## Table of change in volume per atom and distance to the site's neighbours, cadmium-doped crystals

Calculated change in volume per atom and distance to the site's neighbours for 11 cadmium-doped crystals follow. Method: PBE, program: VASP.

| crystal | crystal structure | defect | change in volume (%) | mean distance to neighbours (Å) |
|---|---|---|---|---|
| YAl3N4 | C2/m | Cd-doped, cell of 32 atoms | 2.602 | 2.367 |
| Al2In3Sb4As | Cm | Cd-doped, cell of 30 atoms | -0.923 | 2.790 |
| NaTiCu3Se4 | P-43m | Cd-doped, cell of 36 atoms | 0.103 | 2.712 |
| GaIn2Sb3 | I-4m2 | Cd-doped, cell of 30 atoms | 0.835 | 2.857 |
| GaInN2 | P3m1 | Cd-doped, cell of 36 atoms | 1.880 | 2.277 |
| Hg5Te3Se2 | R3m | Cd-doped, cell of 30 atoms | -0.104 | 2.848 |
| K2TaNbO6 | Fm-3m | Cd-doped, cell of 30 atoms | -0.119 | 2.821 |
| InAgAu3 | P3m1 | Cd-doped, cell of 30 atoms | -0.192 | 3.091 |
| GaFe3O6 | R3 | Cd-doped, cell of 40 atoms | 1.690 | 2.274 |
| Al3GaO6 | R-3 | Cd-doped, cell of 40 atoms | 2.781 | 2.197 |
| Li2NbSbO6 | R3 | Cd-doped, cell of 40 atoms | 3.657 | 2.347 |

Distance to the site's neighbours is largest for Cd-doped InAgAu3, at 3.091 Å, and smallest for Cd-doped Al3GaO6, at 2.197 Å. The table shows change in volume per atom falling as distance to the site's neighbours rises. Crystals with a larger distance to the site's neighbours mostly have a smaller change in volume per atom. An exception: Cd-doped GaIn2Sb3 has a larger distance to the site's neighbours than Cd-doped Al2In3Sb4As (2.857 Å, 2.790 Å), while its change in volume per atom of 0.835 % is larger than the -0.923 % of Cd-doped Al2In3Sb4As. For the 4 crystals that contain gallium, the mean distance to the site's neighbours comes to 2.401 Å. The other crystals give 2.711 Å.